## Minimum direct gap, ionisation energy and electron affinity for films that contain oxygen

The table lists minimum direct gap, ionisation energy and electron affinity for 8 films that contain oxygen. I calculated all values with PBE0 in the unnamed code. I relaxed all crystal structures with r2SCAN before these calculations.

| crystal | crystal structure | film | minimum direct gap (eV) | ionisation energy (eV) | electron affinity (eV) |
|---|---|---|---|---|---|
| CdSnO3(11-20) | R-3 | 5.5 Å | 3.561 | 7.92 | 4.5 |
| Sr2GaSbO6(100) | I4/m | 11.0 Å | 3.330 | 7.41 | 4.1 |
| SrBiClO2(100) | Cmcm | 11.4 Å | 3.582 | 7.21 | 3.6 |
| ZrSO(101) | P4/nmm | 9.3 Å | 2.969 | 6.40 | 3.4 |
| NbAlO4(010) | Pbcn | 11.3 Å | 5.107 | 8.29 | 3.3 |
| Zn2SiO4(010) | Pbam | 14.0 Å | 4.568 | 6.97 | 2.4 |
| YPO4(110) | I4_1/amd | 7.3 Å | 7.030 | 8.85 | 1.8 |
| KSbO3(10-11) | R-3 | 18.2 Å | 5.039 | 6.30 | 1.3 |

The minimum direct gap is largest for YPO4(110), with 7.030 eV, and smallest for ZrSO(101), with 2.969 eV. Where the electron affinity is larger, the minimum direct gap is mostly smaller. Compare CdSnO3(11-20) and ZrSO(101). The electron affinity of CdSnO3(11-20) is larger (4.5 eV against 3.4 eV), but its minimum direct gap, 3.561 eV, is larger than that of ZrSO(101), 2.969 eV.